## Crystals of space group Cm that contain cobalt: computed formation energy, density and degree of spin polarisation near the Fermi level

Below are 13 crystals of space group Cm that contain cobalt with their formation energy, density and degree of spin polarisation near the Fermi level. The values were calculated with PBEsol, using VASP.

```
crystal    formation energy (eV/atom)  density (g/cm³)  degree of spin polarisation (%)
CoNiPd2                        0.0484            10.86                             74.0
CoNiCu                         0.0772             9.37                             68.8
Co2Ni                         -0.0034             9.45                             68.3
FeCo3Ni                        0.0172             9.18                             66.5
Co4Cu                          0.0913             9.44                             66.4
CoCu                           0.1354             9.36                             64.6
Fe3CoNi3                       0.0077             8.89                             58.1
CoNiPt2                       -0.0607            16.35                             53.1
FeCo5                          0.0271             9.26                             52.0
MnCoNi2B2                     -0.2975             8.10                             28.9
MnCo2NiB2                     -0.3181             8.22                             25.1
Al4Co2Pt                      -0.5395             7.71                             15.9
Al4Co2Ni                      -0.4632             5.56                             15.3
```

The formation energy ranges from -0.5395 eV/atom for Al4Co2Pt to 0.1354 eV/atom for CoCu. In most cases, the crystal with the higher degree of spin polarisation near the Fermi level also has the higher formation energy. CoNiPd2 and CoCu go against this. The degree of spin polarisation near the Fermi level of CoNiPd2 is higher (74.0 % against 64.6 %), but its formation energy is lower (0.0484 eV/atom against 0.1354 eV/atom). Co2Ni is another exception. Its degree of spin polarisation near the Fermi level is higher than that of FeCo5 (68.3 % against 52.0 %), yet its formation energy is lower (-0.0034 eV/atom against 0.0271 eV/atom). Of the crystals, 3 contain copper. Their mean formation energy is 0.1013 eV/atom, that of the others -0.1582 eV/atom.